We calculated the elastic constant C12 and density of 10 crystals of three elements with r2SCAN, using VASP. The results are listed below.

```
crystal	structure	C12 (GPa)	density (g/cm³)
HfTiBr6	Fm-3m	9	4.1
Mg4AsCl5	P-62m	41	2.3
CsMgF3	cubic perovskite	54	4.9
Cu3AsSe4	P-43m	59	5.6
MgCdS2	P-3m1	60	4.4
KCoF3	cubic perovskite	87	3.9
NbFeSb	half-Heusler	99	8.6
CaWO3	cubic perovskite	110	7.3
Hf3CrN4	Pm-3m	119	12.0
NiPdSi	half-Heusler	159	7.5
```

The density and the elastic constant C12 tend to rise together: a higher density usually comes with a higher elastic constant C12. The tendency does not hold for CsMgF3 and KCoF3. Although CsMgF3 has a higher density (4.9 g/cm³ against 3.9 g/cm³), its elastic constant C12 of 54 GPa is lower than the 87 GPa of KCoF3.